We tabulate the density of states near the Fermi level, net spin moment per atom and work function for 6 films with (010) faces that contain nickel. Every entry was calculated. The method is PBE, and the program is VASP. Before these calculations, the structures had been relaxed with PBEsol.

```
crystal	crystal structure	film	DOS within 0.2 eV of the Fermi level (states/eV per atom)	net moment per atom (μB)	work function (eV)
FeNiB(010)	–	8 Å, Fe at the surface	0.8	0.812	3.9
Fe2Ni3PdB3(010)	–	8 Å, Pd at the surface	0.7	0.445	4.4
FeCoNi(010)	Imm2	7.0 Å	1.2	1.700	4.6
CoNiPt(010)	Imm2	8.9 Å	1.3	0.974	4.9
Fe3Co5Ni5Ru2(010)	–	9 Å, Ru at the surface	1.4	1.325	4.9
MnFe2Ni3B6(010)	–	9 Å, Mn at the surface	0.4	0.140	5.0
```

Crystals with a larger net spin moment per atom mostly have a higher density of states near the Fermi level as well. This is a tendency, not a strict rule. An exception: FeCoNi(010) has a net spin moment per atom of 1.700 μB, above the 0.974 μB of CoNiPt(010). Its density of states near the Fermi level, 1.2 states/eV per atom, is lower than the 1.3 states/eV per atom of CoNiPt(010).